**Worked example: band gap and effective electron mass of crystals that contain arsenic**

The band gap and effective electron mass of 10 crystals that contain arsenic were calculated with RPBE in GPAW, and the results are collected in the following table. Before these calculations, the structures were relaxed with PBE, a different method. The mean atomic mass is fixed by the formula, so it is not among the calculated results.

```
crystal            mean atomic mass (u)  band gap (eV)  electron mass (mₑ)
Al2GaAsP2 (Cm)                    43.43           1.68                0.28
Tl9Sb2AsS9 (P3m1)                116.50           1.61                0.60
Ga5AsP4 (Imm2)                    54.74           1.39                0.09
Cs3KAg2As2 (Pm)                  100.43           1.03                0.32
Al2In4AsP5 (Pm)                   61.92           0.91                0.10
Ca3SbAs (Pmm2)                    63.38           0.83                0.79
GaAlAs2 (R3m)                     61.64           0.78                0.06
Ga3As2P (P3m1)                    65.00           0.68                0.05
AlInAs2 (R3m)                     72.91           0.51                0.04
Ga2In4AsP5 (Pm)                   69.04           0.46                0.05
```

The effective electron mass is largest for Ca3SbAs, at 0.79 mₑ, and smallest for AlInAs2, at 0.04 mₑ. If we order the crystals by effective electron mass, the band gap mostly increases along the list, so a larger effective electron mass tends to come with a larger band gap. A case that runs against it is Ca3SbAs, whose effective electron mass of 0.79 mₑ exceeds the 0.28 mₑ of Al2GaAsP2, while its band gap of 0.83 eV is smaller than the value for Al2GaAsP2, 1.68 eV. Taking the 5 crystals that contain gallium as one group, we find a mean effective electron mass of 0.11 mₑ, and for all other crystals 0.37 mₑ.

Whether every crystal in the list can be made is not something these calculations reveal, and some of them exist only on paper.